Crystals of space group R-3: volume per atom and degree of spin polarisation near the Fermi level

For 11 crystals of space group R-3, the volume per atom and degree of spin polarisation near the Fermi level were calculated with PBE in VASP, and the results are collected in the table.

```
crystal    volume per atom (Å³)  degree of spin polarisation (%)
La2CrFeO6                  12.2                             11.3
Co2Te3                     20.8                             26.4
TlCuC2O6                   11.7                             62.0
MnCrO3                      9.9                             87.7
MgRuO3                     10.8                             94.2
LiRhF6                     13.3                            100.0
VMnB2S6                    16.9                            100.0
Y2MnAlO6                   10.9                            100.0
TiFeO3                     10.5                            100.0
CuSnF6                     14.5                            100.0
La2ZnMoO6                  13.0                            100.0
```

The volume per atom does not follow the degree of spin polarisation near the Fermi level in any clear way for these crystals. A mean volume per atom of 11.3 Å³ is found for the 7 crystals that contain oxygen, against 16.4 Å³ for all other entries. Among these crystals, the volume per atom is largest for Co2Te3 and smallest for MnCrO3, at 20.8 Å³ and 9.9 Å³ respectively.